**Debye temperature, heat capacity at 300 K and mean nearest-neighbour distance for a set of crystals of three elements**

The Debye temperature, heat capacity at 300 K and mean nearest-neighbour distance of 14 crystals of three elements were calculated with UPET at the PET-OMAD-S level and are collected in the table. Note on the columns: the mean atomic mass is taken from the formula, not calculated.

```json
[
  {"crystal": "ZnAlRh2 (P4/mmm)", "mean atomic mass (u)": 74.5, "elastic Debye temperature (K)": 450, "isobaric heat capacity at 300 K (J/(K·mol of atoms))": 23.3, "mean nearest-neighbour distance (Å)": 2.57},
  {"crystal": "SrPb3Se4 (Pm-3m)", "mean atomic mass (u)": 128.1, "elastic Debye temperature (K)": 191, "isobaric heat capacity at 300 K (J/(K·mol of atoms))": 25.5, "mean nearest-neighbour distance (Å)": 3.06},
  {"crystal": "NaInSi (P4/nmm)", "mean atomic mass (u)": 55.3, "elastic Debye temperature (K)": 218, "isobaric heat capacity at 300 K (J/(K·mol of atoms))": 24.6, "mean nearest-neighbour distance (Å)": 2.87},
  {"crystal": "HfAlB4 (Pmmm)", "mean atomic mass (u)": 41.5, "elastic Debye temperature (K)": 687, "isobaric heat capacity at 300 K (J/(K·mol of atoms))": 16.4, "mean nearest-neighbour distance (Å)": 1.98},
  {"crystal": "WMoC2 (P-3m1)", "mean atomic mass (u)": 76.0, "elastic Debye temperature (K)": 683, "isobaric heat capacity at 300 K (J/(K·mol of atoms))": 18.4, "mean nearest-neighbour distance (Å)": 2.19},
  {"crystal": "Ca4Te3Se (Pm-3m)", "mean atomic mass (u)": 77.8, "elastic Debye temperature (K)": 261, "isobaric heat capacity at 300 K (J/(K·mol of atoms))": 25.0, "mean nearest-neighbour distance (Å)": 3.10},
  {"crystal": "YHf2B6 (R-3m)", "mean atomic mass (u)": 56.7, "elastic Debye temperature (K)": 689, "isobaric heat capacity at 300 K (J/(K·mol of atoms))": 17.1, "mean nearest-neighbour distance (Å)": 2.06},
  {"crystal": "Co3NiSi8 (Pm-3m)", "mean atomic mass (u)": 38.3, "elastic Debye temperature (K)": 575, "isobaric heat capacity at 300 K (J/(K·mol of atoms))": 21.2, "mean nearest-neighbour distance (Å)": 2.30},
  {"crystal": "Be4Se3S (P-43m)", "mean atomic mass (u)": 38.1, "elastic Debye temperature (K)": 485, "isobaric heat capacity at 300 K (J/(K·mol of atoms))": 19.5, "mean nearest-neighbour distance (Å)": 2.16},
  {"crystal": "Mg4GePb (P4/mmm)", "mean atomic mass (u)": 62.8, "elastic Debye temperature (K)": 299, "isobaric heat capacity at 300 K (J/(K·mol of atoms))": 24.2, "mean nearest-neighbour distance (Å)": 2.82},
  {"crystal": "SrRh2P2 (I4/mmm)", "mean atomic mass (u)": 71.1, "elastic Debye temperature (K)": 300, "isobaric heat capacity at 300 K (J/(K·mol of atoms))": 23.2, "mean nearest-neighbour distance (Å)": 2.51},
  {"crystal": "Na2CdPb (F-43m)", "mean atomic mass (u)": 91.4, "elastic Debye temperature (K)": 150, "isobaric heat capacity at 300 K (J/(K·mol of atoms))": 26.0, "mean nearest-neighbour distance (Å)": 3.18},
  {"crystal": "Rb3KCl4 (Pm-3m)", "mean atomic mass (u)": 54.7, "elastic Debye temperature (K)": 185, "isobaric heat capacity at 300 K (J/(K·mol of atoms))": 25.9, "mean nearest-neighbour distance (Å)": 3.24},
  {"crystal": "Mg4Te3Se (Cm)", "mean atomic mass (u)": 69.9, "elastic Debye temperature (K)": 188, "isobaric heat capacity at 300 K (J/(K·mol of atoms))": 23.5, "mean nearest-neighbour distance (Å)": 2.68}
]
```

The mean nearest-neighbour distance generally follows the heat capacity at 300 K: where one is higher, the other is usually larger. Compare SrPb3Se4 and Ca4Te3Se: 25.5 J/(K·mol of atoms) against 25.0 J/(K·mol of atoms) for the heat capacity at 300 K, but 3.06 Å against 3.10 Å for the mean nearest-neighbour distance, so the mean nearest-neighbour distance of SrPb3Se4 is smaller despite its higher heat capacity at 300 K.